### Crystals that contain silicon: effective hole mass, band gap and effective electron mass

The following table gives effective hole mass, band gap and effective electron mass for 10 crystals that contain silicon, as calculated by VASP at the MS2 level. Crystal structures were relaxed with r2SCAN before these calculations. Mean atomic masses are obtained from the formulas and are independent of the calculations.

| crystal | hole mass (mₑ) | mean atomic mass (u) | band gap (eV) | electron mass (mₑ) |
|---|---|---|---|---|
| Si5GeN8 (Pm) | 1.1 | 23.22 | 4.52 | 0.4 |
| Si3Ge3N8 (P31c) | 1.4 | 29.59 | 3.92 | 0.4 |
| ZrSi4Ge2SnO16 (Cm) | 1.5 | 30.15 | 3.03 | 0.4 |
| ZrSiO4 (P2_12_12) | 1.5 | 30.55 | 3.41 | 1.0 |
| Zr3Si3N8 (P31c) | 1.1 | 33.57 | 2.29 | 1.6 |
| Zn2SiGeP4 (Pc) | 0.4 | 44.42 | 1.45 | 0.4 |
| Cu4SiGeS6 (P1) | 0.5 | 45.60 | 0.75 | 0.2 |
| Lu2Si2O7 (Fd-3m) | 1.3 | 47.10 | 5.39 | 1.2 |
| Hf3Si3N8 (P31c) | 1.1 | 52.27 | 2.54 | 1.6 |
| Sr2Si (Pnma) | 0.4 | 67.78 | 0.65 | 0.3 |

Crystals that contain oxygen (3 entries) have a mean effective hole mass of 1.4 mₑ, the others one of 0.9 mₑ. In most cases, the larger the effective hole mass, the larger the band gap. ZrSi4Ge2SnO16 and Si5GeN8 do not follow this tendency. The effective hole mass of ZrSi4Ge2SnO16 is larger (1.5 mₑ vs. 1.1 mₑ), yet its band gap is smaller than that of Si5GeN8 (3.03 eV vs. 4.52 eV).